For 10 crystals of space group Pmm2 that contain nitrogen, the lattice parameter a and formation energy were calculated with SCAN in VASP. The values are collected in the following table.

| crystal | a (Å) | formation energy (eV/atom) |
|---|---|---|
| NbVN2 | 2.7774 | -1.2235 |
| VWN2 | 2.7500 | -0.8138 |
| NbMoCN | 2.9469 | -0.6285 |
| TiVN2 | 2.6621 | -1.4475 |
| TaVN2 | 2.7734 | -1.2828 |
| TaNbCN | 2.9972 | -0.7560 |
| VMoN2 | 2.7345 | -0.9082 |
| TaNbN2 | 2.8761 | -1.3338 |
| ZrTiTa2N4 | 2.9956 | -1.5410 |
| TaNb3N4 | 2.9549 | -1.2595 |

The lattice parameter a ranges from 2.6621 Å for TiVN2 to 2.9972 Å for TaNbCN. No clear trend connects the lattice parameter a with the formation energy among these crystals. A mean lattice parameter a of 2.7395 Å is found for the 5 crystals that contain vanadium, compared with 2.9541 Å for the rest. Although the lattice parameter a of TaNbCN (2.9972 Å) is close to that of ZrTiTa2N4 (2.9956 Å), their formation energy differs clearly: -0.7560 eV/atom against -1.5410 eV/atom.